For 11 films with (11-20) faces I calculated the electron affinity, band gap, mean nearest-neighbour distance and surface energy with AM05, using SIESTA. The results are in the table below.

| crystal | crystal structure | film | electron affinity (eV) | band gap (eV) | mean nearest-neighbour distance (Å) | surface energy (J/m²) |
|---|---|---|---|---|---|---|
| KYS2(11-20) | R-3m | 4.0 Å | 1.915 | 3.2 | 2.7257 | 0.5 |
| SrMgTeSe(11-20) | R3m | 6.5 Å | 2.001 | 2.0 | 2.7582 | 0.6 |
| NaBiSeS(11-20) | R3m | 4.1 Å | 2.476 | 2.2 | 2.6354 | 0.3 |
| TiHgN2(11-20) | P3m1 | 3.4 Å | 2.527 | 1.6 | 1.9090 | 1.2 |
| Ca2SbBr(11-20) | P-6m2 | 10.6 Å | 2.720 | 1.3 | 3.0379 | 0.1 |
| LiTaO3(11-20) | R-3 | 5.3 Å | 2.931 | 4.0 | 1.9032 | 0.7 |
| ZnTe(11-20) | wurtzite | 8.6 Å | 2.945 | 2.3 | 2.6134 | 0.3 |
| AlN(11-20) | wurtzite | 4.7 Å | 3.249 | 2.2 | 1.8372 | 2.6 |
| ZnCd2SeS2(11-20) | P3m1 | 6.2 Å | 3.632 | 2.0 | 2.4180 | 0.4 |
| Cd2SeS(11-20) | R3m | 4.2 Å | 3.634 | 2.3 | 2.5059 | 0.3 |
| AlP(11-20) | wurtzite | 5.8 Å | 4.397 | 1.2 | 2.3475 | 0.9 |

Of all entries, LiTaO3(11-20) has the largest band gap, at 4.0 eV, and AlP(11-20) has the smallest, at 1.2 eV. In this set, electron affinity and band gap do not seem to be related in any clear way. The electron affinity hardly separates LiTaO3(11-20) (2.931 eV) from ZnTe(11-20) (2.945 eV). The band gap does: 4.0 eV against 2.3 eV.